### A table of minimum direct gap and ionisation energy for films with (110) faces

Each of the 14 films with (110) faces in this table has its minimum direct gap and ionisation energy from an LDA calculation run in SIESTA. These calculations start from structures that had already been relaxed with PBE.

```
crystal        crystal structure                     film  minimum direct gap (eV)  ionisation energy (eV)
SiGe2Sn(110)               I-42d          4.2 Å, H-capped                     2.04                     5.1
MgSnAs2(110)               I-42d                    6.5 Å                     0.56                     5.2
GaN(110)             zinc blende                   11.3 Å                     1.49                     6.0
MgSiN2(110)                I-42d                    9.8 Å                     2.80                     5.5
ZnBeO2(110)                I-42d                    4.6 Å                     2.83                     6.6
TaAlO4(110)                 C2/m                    3.6 Å                     4.10                     7.6
Mg7Zn2O9(110)                  –  14 Å, Zn at the surface                     1.25                     5.5
GaSb(110)            zinc blende                    4.4 Å                     1.35                     4.9
GeSn(110)            zinc blende          8.8 Å, H-capped                     0.51                     4.6
SiC(110)             zinc blende          6.2 Å, H-capped                     2.43                     5.3
Sc2InN3(110)              I4/mmm                    6.9 Å                     1.10                     4.3
ScAlN2(110)               P4/mmm                    8.7 Å                     1.27                     3.8
In2Ge2O7(110)               C2/m                    5.3 Å                     1.42                     7.6
Si(110)                     Ia-3         11.8 Å, H-capped                     0.16                     4.5
```

The minimum direct gap of Mg7Zn2O9(110) is 1.25 eV, almost that of ScAlN2(110), 1.27 eV. Their ionisation energies, 5.5 eV and 3.8 eV, are clearly apart. As a rule, though not without exceptions, the ionisation energy is higher where the minimum direct gap is larger.

The rule does not hold for every pair. MgSiN2(110) has a larger minimum direct gap than In2Ge2O7(110) (2.80 eV against 1.42 eV), yet a lower ionisation energy (5.5 eV against 7.6 eV). Comparing SiGe2Sn(110) with Mg7Zn2O9(110) gives one more exception. The larger minimum direct gap belongs to SiGe2Sn(110), at 2.04 eV against 1.25 eV, but its ionisation energy of 5.1 eV is still lower than the 5.5 eV of Mg7Zn2O9(110). Averaged over the 4 crystals that contain oxygen, the ionisation energy comes to 6.8 eV. For the others it is 4.9 eV.